This table gives the lattice parameter a, maximum atomic spin moment and shear modulus of 7 crystals with the spinel structure. All values were calculated with PBEsol using the unnamed code.

```
crystal	a (Å)	max. spin moment of an atom (μB)	shear modulus (GPa)
Ni2CuO4	8.08	0.333	45.1
Ga2CuO4	8.33	0.606	45.9
In2NiS4	10.37	0.724	26.1
MgCr2O4	8.33	2.404	72.7
Cr2CdS4	10.15	2.658	32.2
Cr2CdSe4	10.68	2.795	25.6
Cr2CdTe4	11.48	2.938	19.9
```

In this set, the shear modulus is highest for MgCr2O4 and lowest for Cr2CdTe4. Looking at the lattice parameters a and shear moduli together, a larger lattice parameter a is mostly accompanied by a lower shear modulus. The tendency does not hold for MgCr2O4 and Ni2CuO4. The lattice parameter a of MgCr2O4 is larger (8.33 Å, against 8.08 Å for Ni2CuO4). Its shear modulus is higher (72.7 GPa, against 45.1 GPa). The shear modulus falls steadily as one element is replaced by the next heavier member of its group (Cr2CdS4 32.2 GPa, Cr2CdSe4 25.6 GPa, Cr2CdTe4 19.9 GPa). The mean shear modulus is 54.6 GPa among the 3 crystals that contain oxygen and 26.0 GPa among the others.